## Ionisation energy, minimum direct gap and electron affinity computed for films with (100) faces

For 11 films with (100) faces, the ionisation energy, minimum direct gap and electron affinity were calculated with PBE+D3(BJ) in Quantum ESPRESSO and collected in the table below. The geometries used here came from an earlier relaxation with PBE.

| crystal | crystal structure | film | ionisation energy (eV) | minimum direct gap (eV) | electron affinity (eV) |
|---|---|---|---|---|---|
| LaClO(100) | P4/nmm | 6.2 Å | 5.446 | 4.09 | 1.6 |
| In3AsP2(100) | I-4m2 | 4.3 Å | 5.229 | 1.62 | 3.6 |
| Si2SO3(100) | – | 8 Å, S at the surface | 4.392 | 1.48 | 3.7 |
| AlB2N3(100) | I-4m2 | 8.2 Å | 5.439 | 1.58 | 3.9 |
| SiO2(100) | – | 8 Å, O at the surface | 8.614 | 4.60 | 4.0 |
| ZnCd2S3(100) | I-4m2 | 8.1 Å | 5.979 | 1.77 | 4.2 |
| ZnGeN2(100) | Pna2_1 | 13.8 Å | 5.455 | 1.01 | 4.4 |
| ZnSnO3(100) | C2/m | 19.0 Å | 6.103 | 0.64 | 5.5 |
| SiGeO4(100) | P-42_1m | 6.5 Å | 8.428 | 2.88 | 5.5 |
| GeO2(100) | rutile | 4.5 Å | 8.574 | 2.63 | 6.1 |
| GeSnO4(100) | Pmn2_1 | 9.3 Å | 6.696 | 0.38 | 6.3 |

No crystal in the table exceeded SiO2(100) in ionisation energy, which came to 8.614 eV, and none fell below Si2SO3(100), at 4.392 eV. A larger electron affinity mostly went together with a higher ionisation energy. The tendency did not hold for ZnSnO3(100) and SiO2(100). With a larger electron affinity (5.5 eV against 4.0 eV), ZnSnO3(100) nevertheless had the lower ionisation energy of the two (6.103 eV against 8.614 eV). The 4 crystals that contain germanium had a mean ionisation energy of 7.288 eV, the others a mean of 5.886 eV.